### Table of band gaps for crystals of three elements

Calculated band gaps are given here for 8 crystals of three elements. The method is PBE, and the program is Elk 10.4.9. No calculation enters the mean atomic mass. It is fixed by the composition.

<table>
<tr><th>crystal</th><th>band gap (eV)</th><th>mean atomic mass (u)</th></tr>
<tr><td>Ga3SbAs2 (I-4m2)</td><td>0.000</td><td>80</td></tr>
<tr><td>SrCr2As2 (I4/mmm)</td><td>0.000</td><td>68</td></tr>
<tr><td>ZrHf4N5 (R-3m)</td><td>0.000</td><td>88</td></tr>
<tr><td>ZnCuS2 (P-4m2)</td><td>0.000</td><td>48</td></tr>
<tr><td>Zn2TeSe (R3m)</td><td>0.476</td><td>84</td></tr>
<tr><td>ScGaN2 (R-3m)</td><td>1.469</td><td>36</td></tr>
<tr><td>MgCdS2 (P3m1)</td><td>1.911</td><td>50</td></tr>
<tr><td>Ba2I2O (Cmmm)</td><td>2.688</td><td>109</td></tr>
</table>

The mean atomic mass does not follow the band gap in any clear way here.